Computed shear modulus, elastic constant C11 and elastic constant C13 across crystals of space group R3m

The table lists the shear modulus, elastic constant C11 and elastic constant C13 of 15 crystals of space group R3m, calculated with PET-MAD-S 1.6 in UPET.

```
crystal     shear modulus (GPa)  C11 (GPa)  C13 (GPa)
VMoC2                        47        265     188.08
TiNbSiC                     104        283     111.49
AgAuSn                       15         79      82.76
Hg3Pt2Sn                     10        107      82.51
TaSi8SnC10                  144        412      76.49
Si2PbN4                     107        392      57.87
Sn2Pb3SeS4                   26         87      42.79
ZnAlAsS                      38        124      35.87
SiGeSn2                      23         76      33.35
Al5SbAs3P                    38        120      33.02
SiGe2Pb                      28         92      32.74
CdHgTeS                      15         69      32.22
LiCuBrF                       7         43      22.35
NaAgIBr                       9         40      20.12
Pb4TeSe3                     10         34      15.52
```

In most cases, the crystals with the higher shear modulus also have the higher elastic constant C11. A departure from this pattern appears for SiGeSn2 and Hg3Pt2Sn. The shear modulus is higher for SiGeSn2 (23 GPa) than for Hg3Pt2Sn (10 GPa), yet the elastic constant C11 is lower for SiGeSn2 (76 GPa) than for Hg3Pt2Sn (107 GPa). TaSi8SnC10 shows the highest shear modulus, 144 GPa. At the other end, LiCuBrF has the lowest shear modulus, 7 GPa.